**Debye temperature and longitudinal speed of sound of crystals that contain tantalum**

The following table reports the Debye temperature and longitudinal speed of sound of 8 crystals that contain tantalum. All values were computed at the PET-OMat-S level with UPET 0.3.1.

| crystal | structure | elastic Debye temperature (K) | longitudinal speed of sound (km/s) |
|---|---|---|---|
| TaNb2VN4 | P-6m2 | 712.5 | 8.0 |
| TaMoN2 | P-6m2 | 591.3 | 7.1 |
| Ba2TaAlO6 | P4/mmm | 518.8 | 6.3 |
| Sc2TaNbRu4Si4 | Pm | 427.9 | 6.1 |
| TaW4Mo3 | Cmmm | 362.0 | 5.2 |
| Ta8Co3Ni | P422 | 286.5 | 4.5 |
| Ta3Fe | Fm-3m | 265.8 | 4.3 |
| HfTaGa4 | Pmmm | 294.7 | 4.2 |

The Debye temperature tends to be higher where the longitudinal speed of sound is higher, although the trend is not strict. One departure from the trend involves Ta8Co3Ni and HfTaGa4: Ta8Co3Ni has the higher longitudinal speed of sound of the two (4.5 km/s versus 4.2 km/s) but the lower Debye temperature (286.5 K versus 294.7 K). The longitudinal speed of sound ranges from 4.2 km/s for HfTaGa4 to 8.0 km/s for TaNb2VN4.